# Computed density and volume per atom of selected crystals of space group Fd-3m that contain tellurium

This file covers 9 crystals of space group Fd-3m that contain tellurium. Their density and volume per atom are results of calculations with r2SCAN in the unnamed plane-wave code, not measured values.

```
crystal	density (g/cm³)	volume per atom (Å³)
NaTe2O6	4.5	15.44
HfTe2	7.5	32.04
CsTe2O6	5.6	15.83
In3Te4	5.9	34.46
RbTe2O6	5.2	15.64
Ga3Te4	5.9	28.84
SnTe2	6.1	33.68
KTe2O6	4.6	15.54
Al3Te4	5.0	28.12
```

In general, a higher density is accompanied by a larger volume per atom, with some exceptions. The tendency does not hold for HfTe2 and In3Te4. Although the density of HfTe2 is higher (7.5 g/cm³ compared with 5.9 g/cm³), its volume per atom, 32.04 Å³, is smaller than that of In3Te4, 34.46 Å³. Mean atomic mass divided by volume per atom gives the density. For masses in u and volumes in Å³, a factor of 1.6605 converts this to g/cm³. In3Te4 shows the largest volume per atom in the set, 34.46 Å³, while NaTe2O6 shows the smallest, 15.44 Å³. Separating the 4 crystals that contain oxygen from the others gives mean values of the volume per atom of 15.61 Å³ and 31.43 Å³, respectively.